For 14 crystals that contain beryllium, the table gives the density and volume per atom as calculated with PBE in VASP. The mean atomic mass does not come from the calculations. It follows from the formula. With PBE, volumes usually come out slightly too large. This lowers the densities slightly.

\begin{tabular}{lrrr}
\hline
crystal & density (g/cm³) & volume per atom (Å³) & mean atomic mass (u) \\
\hline
BeH (zinc blende) & 1.4 & 6.1 & 5.01 \\
Be3H2 (R-3m) & 1.5 & 6.3 & 5.81 \\
Be6S (P1) & 1.8 & 11.2 & 12.30 \\
Be2Si (antifluorite) & 2.1 & 12.3 & 15.37 \\
BeB3P2 (R-3m) & 2.1 & 13.3 & 17.23 \\
Be2CdO3 (Cmc2\_1) & 5.3 & 9.3 & 29.74 \\
KBe4I (P4/mmm) & 2.9 & 19.4 & 33.67 \\
Ti2Be (R-3m) & 3.9 & 15.0 & 34.92 \\
PrBe3Si (P2/m) & 3.9 & 16.8 & 39.21 \\
ZnBe3Se4 (Cm) & 4.5 & 18.9 & 51.04 \\
MgBe2Te2O (P-3m1) & 5.0 & 17.5 & 52.25 \\
BeAs3 (Cu3Au type) & 5.6 & 17.3 & 58.44 \\
DyBe (P6\_3/mmc) & 7.3 & 19.5 & 85.76 \\
BeTe2 (I4\_1/amd) & 6.4 & 22.9 & 88.07 \\
\hline
\end{tabular}

Where the density is higher, the mean atomic mass tends to be higher too. Be2CdO3 and PrBe3Si break the tendency. The density is higher for Be2CdO3 (5.3 g/cm³, against 3.9 g/cm³), while the mean atomic mass is lower for Be2CdO3 (29.74 u, against 39.21 u). We see that PrBe3Si is less dense than Be2CdO3 despite its heavier atoms. Each atom of PrBe3Si takes up 16.8 Å³, while each atom of Be2CdO3 takes up 9.3 Å³. Because density is mass per atom divided by volume per atom, the larger volume decides the outcome.